Below are 10 point defects in crystals that contain selenium. Their maximum shift of a host atom, outward shift of the neighbours, defect formation energy and density of states near the Fermi level were calculated using PBE+D3(BJ) as implemented in VASP 6.6.1.

| crystal | crystal structure | defect | max. shift of a host atom (Å) | mean outward shift of neighbours (Å) | defect formation energy (eV) | DOS within 0.4 eV of the Fermi level (states/eV per atom) |
|---|---|---|---|---|---|---|
| TiSnSe2S2 | P3m1 | Sn-on-Ti antisite, cell of 24 atoms | 0.18 | 0.12 | 2.750 | 0.16 |
| Hf2TeSe2S | P3m1 | S-on-Te antisite, cell of 24 atoms | 0.10 | −0.09 | −1.244 | 0.39 |
| Pt5Se6S4 | Cm | Pt vacancy (site 4 of 5), cell of 29 atoms | 0.15 | 0.08 | 2.896 | 0.33 |
| TaWSe3S | P3m1 | Se-on-W antisite, cell of 24 atoms | 0.18 | 0.11 | 4.604 | 0.50 |
| TaMoSeS3 | P3m1 | S vacancy (site 2 of 3), cell of 23 atoms | 0.05 | −0.02 | 3.549 | 0.42 |
| PtSe2 | CdI2 type | Se-on-Pt antisite, −1.5% biaxial strain in the (0001) plane, cell of 27 atoms | 0.12 | 0.12 | 2.071 | 0.26 |
| Pt2SnSe6 | P-3m1 | Se-on-Sn antisite, cell of 36 atoms | 0.04 | −0.04 | 1.456 | 0.20 |
| PtSnSe3S | P3m1 | Sn-on-S antisite, cell of 24 atoms | 0.10 | 0.04 | 1.315 | 0.28 |
| VMoSe2S2 | P-6m2 | V vacancy, cell of 23 atoms | 0.11 | 0.09 | 5.410 | 0.47 |
| Ta3MoSe8 | Cm | Ta vacancy (site 3 of 3), cell of 23 atoms | 0.10 | 0.01 | 4.012 | 0.50 |

On the whole, the outward shift of the neighbours is larger where the maximum shift of a host atom is larger. One exception is the S-on-Te antisite in Hf2TeSe2S, whose maximum shift of a host atom of 0.10 Å is larger than the 0.05 Å of the S vacancy in TaMoSeS3, whilst its outward shift of the neighbours, −0.09 Å, is smaller than −0.02 Å.